Crystals that contain copper: formation energy, maximum atomic spin moment, volume per atom and density

Here are 13 crystals that contain copper, each with its formation energy, maximum atomic spin moment, volume per atom and density. The numbers come from calculations with PBEsol, run in VASP 6.6.1.

```
crystal	structure	formation energy (eV/atom)	max. spin moment of an atom (μB)	volume per atom (Å³)	density (g/cm³)
ZnCd2CuO4	P3m1	-0.92	0.310	13.73	6.32
InCo3Cu3Ag3Pd2	P3m1	0.19	1.637	15.19	9.28
NiCu2Ru	P4/mmm	0.30	0.672	11.79	10.10
CoCuAg2	Ama2	0.30	1.541	13.94	10.07
ScGaCuO4	R3m	-2.10	0.513	11.13	5.16
Co3Cu3Pt2	P4mm	-0.04	1.715	12.06	13.04
AlInCu3O6	R3m	-1.29	0.553	11.21	5.77
Fe5CoCuPt	P4/mmm	0.03	2.574	11.74	10.56
Mg2Cu2SiGeO8	Imm2	-1.95	0.599	9.79	4.90
ZrCuTeO6	P4_2nm	-1.74	0.627	11.72	5.96
CoCuAg	P3m1	0.29	1.640	12.97	9.83
InNi3Cu3Sn	Pmm2	0.27	0.134	14.52	8.58
InCoCu	P3m1	0.41	1.350	14.60	9.00
```

The density and the maximum atomic spin moment mostly move together. A higher density usually comes with a larger maximum atomic spin moment. InNi3Cu3Sn and Mg2Cu2SiGeO8 go against this tendency. InNi3Cu3Sn has the higher density, 8.58 g/cm³ against 4.90 g/cm³. Yet its maximum atomic spin moment is smaller, 0.134 μB against 0.599 μB. One more pair runs against the pattern, NiCu2Ru and InCo3Cu3Ag3Pd2. Of the two, NiCu2Ru has the higher density, 10.10 g/cm³ against 9.28 g/cm³. Its maximum atomic spin moment is still smaller, at 0.672 μB compared with 1.637 μB for InCo3Cu3Ag3Pd2.

Not all of these crystals are known to be makeable. Calculations of this kind cannot settle that, and some exist only on paper.